For 7 crystals of space group R3m, the densities of states near the Fermi level were calculated with VASP at the rSCAN level. The results are given in the table. The crystal structures had been relaxed beforehand with r2SCAN. The column for the mean atomic mass is given by the formula and does not depend on the calculations.

```json
[
  {"crystal": "Ge5Sn3", "DOS within 0.2 eV of the Fermi level (states/eV per atom)": 0.09, "mean atomic mass (u)": 89.91},
  {"crystal": "LaLuBiSb", "DOS within 0.2 eV of the Fermi level (states/eV per atom)": 0.12, "mean atomic mass (u)": 161.16},
  {"crystal": "GaAuIN", "DOS within 0.2 eV of the Fermi level (states/eV per atom)": 0.29, "mean atomic mass (u)": 101.90},
  {"crystal": "NiCu2Ag3Sn2", "DOS within 0.2 eV of the Fermi level (states/eV per atom)": 0.32, "mean atomic mass (u)": 93.35},
  {"crystal": "HfTiTa2Si4", "DOS within 0.2 eV of the Fermi level (states/eV per atom)": 0.53, "mean atomic mass (u)": 87.57},
  {"crystal": "HfTiNb2Si4", "DOS within 0.2 eV of the Fermi level (states/eV per atom)": 0.58, "mean atomic mass (u)": 65.56},
  {"crystal": "HfTiV2Si4", "DOS within 0.2 eV of the Fermi level (states/eV per atom)": 0.70, "mean atomic mass (u)": 55.07}
]
```

Where the mean atomic mass is higher, the density of states near the Fermi level is mostly lower. Not every pair fits. For GaAuIN the mean atomic mass is 101.90 u and the density of states near the Fermi level is 0.29 states/eV per atom. For Ge5Sn3 they are 89.91 u and 0.09 states/eV per atom. The density of states near the Fermi level of GaAuIN is higher, although its mean atomic mass is higher.